**Maximum atomic spin moment and density of states near the Fermi level for a set of films with (110) faces**

Below are 18 films with (110) faces with their maximum atomic spin moment and density of states near the Fermi level, all computed with r2SCAN using the unnamed code.

| crystal | crystal structure | film | max. spin moment of an atom (μB) | DOS within 0.2 eV of the Fermi level (states/eV per atom) |
|---|---|---|---|---|
| La3Ce2C10(110) | – | 14 Å, Ce at the surface | 0.960 | 0.37 |
| Al6Ni5Cu4Ru5(110) | – | 10 Å, Cu at the surface | 1.061 | 0.51 |
| VO2(110) | rutile | 12.8 Å | 1.087 | 0.29 |
| TaAlCo2(110) | Heusler | 8.3 Å | 1.155 | 0.56 |
| Al5Co4Pt(110) | P4/mmm | 7.9 Å | 1.260 | 0.40 |
| Al2CoAg(110) | P4/mmm | 8.1 Å | 1.294 | 0.37 |
| Ta10CoRuMo8(110) | – | 9 Å, Ru at the surface | 1.572 | 0.67 |
| Ta5CoMo4(110) | P4/mmm | 6.8 Å | 1.661 | 0.90 |
| TiVGe4(110) | F222 | 8.5 Å | 1.783 | 0.43 |
| Al5CoRu4(110) | P4/mmm | 4.2 Å | 1.805 | 0.70 |
| Ba2FeBiO6(110) | Fm-3m | 11.7 Å | 2.871 | 0.04 |
| Fe3Co5Pd2(110) | – | 10 Å, Pd at the surface | 2.996 | 0.65 |
| Fe3Co5Pt2(110) | – | 10 Å, Pt at the surface | 3.057 | 0.58 |
| MnRhP4(110) | P2/m | 9.7 Å | 3.160 | 0.31 |
| FeRu2Pb(110) | Heusler | 4.4 Å | 3.210 | 0.54 |
| Mn5Al3Co10Si2(110) | – | 10 Å, Si at the surface | 3.633 | 0.38 |
| MnZn2CdO4(110) | – | 9 Å, Mn at the surface | 4.093 | 0.05 |
| MnRhSb(110) | half-Heusler | 4.2 Å | 4.203 | 0.56 |

Here the density of states near the Fermi level gives no clear indication of the maximum atomic spin moment.